Table lists 10 crystals of space group Cmmm with density of states near the Fermi level, Fermi velocity and formation energy, calculated with PBEsol in VASP 6.6.1.

| crystal | DOS within 0.2 eV of the Fermi level (states/eV per atom) | mean Fermi velocity (×10⁵ m/s) | formation energy (eV/atom) |
|---|---|---|---|
| CoRu | 1.61 | 3.2 | 0.422 |
| NiIr | 1.77 | 3.0 | 0.237 |
| AuRh3 | 1.65 | 3.2 | 0.179 |
| AlGe | 0.44 | 13.8 | 0.154 |
| Al3In | 0.40 | 11.5 | 0.133 |
| ZrNb3 | 1.59 | 3.6 | 0.059 |
| BaSr | 1.11 | 3.3 | -0.003 |
| TiW | 1.35 | 4.1 | -0.028 |
| FeNi3 | 1.06 | 2.8 | -0.030 |
| Al3Pt | 0.32 | 7.7 | -0.484 |

- The highest formation energy belongs to CoRu (0.422 eV/atom) and the lowest to Al3Pt (-0.484 eV/atom).
- Crystals with a higher formation energy mostly have a higher density of states near the Fermi level as well.
- Exception: AlGe has the higher formation energy (0.154 eV/atom vs -0.028 eV/atom for TiW), but its density of states near the Fermi level is lower (0.44 states/eV per atom vs 1.35 states/eV per atom).